Crystals that contain arsenic: effective electron mass, effective hole mass and band gap

For 15 crystals that contain arsenic, we calculated the effective electron mass, effective hole mass and band gap. The calculations used PBEsol and were carried out in ABINIT.

| crystal | electron mass (mₑ) | hole mass (mₑ) | band gap (eV) |
|---|---|---|---|
| AlGa2As3 (P6_3mc) | 0.052 | 0.134 | 0.701 |
| CaMg2BiAs (P3m1) | 0.081 | 0.174 | 0.548 |
| NbAsO4 (Cmmm) | 0.234 | 1.587 | 0.354 |
| Ga3As2P (Pmm2) | 0.053 | 0.121 | 0.801 |
| Al2InSbAs2 (I-4m2) | 0.068 | 0.128 | 0.627 |
| Al3AsP2 (P3m1) | 0.316 | 0.309 | 1.228 |
| PtAsN (P2_13) | 0.335 | 0.405 | 0.794 |
| AlInAs2 (P3m1) | 0.043 | 0.128 | 0.420 |
| Al2Ga3As2P3 (R3m) | 0.347 | 0.226 | 1.132 |
| Al4As3P (P-43m) | 0.297 | 0.256 | 1.227 |
| Al3In2As5 (Imm2) | 0.060 | 0.358 | 0.678 |
| Ga2In2AsP3 (Pmm2) | 0.054 | 0.116 | 0.521 |
| Ga2AsP (Cm) | 0.153 | 0.176 | 0.939 |
| Al2SbAs (P-4m2) | 0.123 | 0.182 | 0.617 |
| Al4Sb2AsP (P3m1) | 0.211 | 0.259 | 0.321 |

Look down the table, and a pattern appears. A larger effective hole mass generally goes with a larger effective electron mass. NbAsO4 and Al2Ga3As2P3 go against this tendency. NbAsO4 has the larger effective hole mass, 1.587 mₑ against 0.226 mₑ. Yet its effective electron mass is smaller, 0.234 mₑ against 0.347 mₑ. Al3In2As5 and Ga2AsP also go against the trend. Al3In2As5 has the larger effective hole mass, at 0.358 mₑ against 0.176 mₑ. Yet its effective electron mass of 0.060 mₑ is smaller than the 0.153 mₑ of Ga2AsP. The mean effective electron mass comes to 0.056 mₑ for the 4 crystals that contain indium. It comes to 0.200 mₑ for all the others. Al2Ga3As2P3 has the largest effective electron mass in the table. The smallest belongs to AlInAs2. With PBEsol, calculated band gaps are usually smaller than those found in measurements.